## Computed distance to the site's neighbours and density of states near the Fermi level across point defects in crystals that contain oxygen

This table gives the distance to the site's neighbours and density of states near the Fermi level of 6 point defects in crystals that contain oxygen as calculated with LDA in CP2K.

```
crystal  crystal structure                      defect  mean distance to neighbours (Å)  DOS within 0.4 eV of the Fermi level (states/eV per atom)
PbO2                  Pnma  Al-doped, cell of 24 atoms                           2.0720                                                      0.529
ZnCuO2                P3m1                      25% Ga                           1.8654                                                      0.557
SnO                      –                25% N, sheet                           2.1645                                                      0.428
CdSn5O6               Pmm2                     8.33% N                           2.1410                                                      0.106
Ti2O             CdI2 type   S-doped, cell of 27 atoms                           2.2285                                                      0.482
CuSn3O4               P4mm                    16.7% Al                           1.8363                                                      0.100
```

Between the density of states near the Fermi level and the distance to the site's neighbours, no consistent trend can be seen here. A mean density of states near the Fermi level of 0.211 states/eV per atom is found for the 3 crystals that contain tin, compared with 0.523 states/eV per atom for all others. Of all crystals in the table, ZnCuO2 with 25% Ga has the highest density of states near the Fermi level, at 0.557 states/eV per atom, and CuSn3O4 with 16.7% Al the lowest, at 0.100 states/eV per atom.